All of the numbers in the following table come from calculations with PBEsol, run in GPAW. They give the maximum shift of a host atom, outward shift of the neighbours and defect formation energy of 9 point defects in crystals that contain germanium.

```
crystal   crystal structure                                                       defect  max. shift of a host atom (Å)  mean outward shift of neighbours (Å)  defect formation energy (eV)
GeSnO4                 Cmmm          O vacancy (next to 1 Ge and 2 Sn), cell of 23 atoms                          0.189                                 −0.10                           3.9
Si3GeO8                  C2            Ge-on-Si antisite (site 1 of 2), cell of 24 atoms                          0.159                                  0.12                           3.5
Si9Ge                   R3m                   Si vacancy (site 1 of 9), cell of 29 atoms                          0.697                                 −0.37                           3.5
Si15Ge                 Amm2                   Si vacancy (site 7 of 8), cell of 31 atoms                          0.271                                 −0.22                           3.3
Si2Ge                  P3m1         Si vacancy (next to 1 Ge and 3 Si), cell of 23 atoms                          0.571                                 −0.20                           3.0
Ge3N4                  P31c                    N vacancy (site 4 of 4), cell of 27 atoms                          0.098                                 −0.10                           2.6
Si7Ge                  P3m1                   Si vacancy (site 3 of 7), cell of 31 atoms                          0.673                                  0.37                           2.5
Ge3Sn                P6_3mc                  Ge vacancy (next to 4 Ge), cell of 31 atoms                          2.063                                 −0.58                           1.3
HfTi3Ge4               Pmmm  Hf-on-Ti antisite (next to 8 Ge and 4 Ti), cell of 32 atoms                          0.072                                  0.05                           0.1
```

If we compare the defect formation energy with the outward shift of the neighbours, no clear pattern appears in these data. Reading down the column, we find that the defect formation energy is highest for the O vacancy in GeSnO4, at 3.9 eV, and lowest for the Hf-on-Ti antisite in HfTi3Ge4, at 0.1 eV.

In this example the defects carry no charge, and their energies are for atoms exchanged with the pure elements.